# Calculated maximum shift of a host atom and defect formation energy of copper interstitials

Calculations with SevenNet-l3i5 in SevenNet gave the maximum shift of a host atom and defect formation energy of 13 copper interstitials, which are listed in the table.

| crystal | crystal structure | defect | max. shift of a host atom (Å) | defect formation energy (eV) |
|---|---|---|---|---|
| LaOF | R-3m | Cu interstitial, cell of 25 atoms | 0.13 | 4.10 |
| MgO | wurtzite | Cu interstitial, cell of 49 atoms | 1.08 | 3.47 |
| La2O3 | P-3m1 | Cu interstitial, cell of 31 atoms | 0.30 | 3.46 |
| In2Si2O7 | C2/m | Cu interstitial, cell of 34 atoms | 0.71 | 2.82 |
| Si2GeN4 | P2_1/m | Cu interstitial, cell of 29 atoms | 0.17 | 2.19 |
| SrCeO3 | P3m1 | Cu interstitial, −1.5% biaxial strain in the (0001) plane, cell of 46 atoms | 0.25 | 2.16 |
| CaCN2 | R-3m | Cu interstitial, cell of 53 atoms | 0.15 | 1.90 |
| ZnCdO2 | P-4m2 | Cu interstitial, cell of 33 atoms | 0.96 | 1.59 |
| Al2Cu | P-3m1 | Cu interstitial, +2% biaxial strain in the (0001) plane, cell of 28 atoms | 0.60 | 1.45 |
| Zn2SeS | P-4m2 | Cu interstitial, cell of 33 atoms | 0.08 | 1.22 |
| MgZnCd2S4 | Pm | Cu interstitial, cell of 33 atoms | 0.19 | 1.13 |
| PtS | P4_2/mmc | Cu interstitial, −1% biaxial strain in the (001) plane, cell of 33 atoms | 0.22 | 0.64 |
| MgSnSb2 | R3m | Cu interstitial, cell of 29 atoms | 2.99 | 0.33 |

The Cu interstitial in MgSnSb2 had the largest maximum shift of a host atom, at 2.99 Å, and the Cu interstitial in Zn2SeS the smallest, at 0.08 Å. In this set, the maximum shift of a host atom did not follow the defect formation energy in any clear way. Averaged over the 3 crystals that contain magnesium, the maximum shift of a host atom was 1.42 Å, against 0.36 Å for the rest. All defects were treated as neutral. Defect energies were computed for atoms exchanged with the pure elements.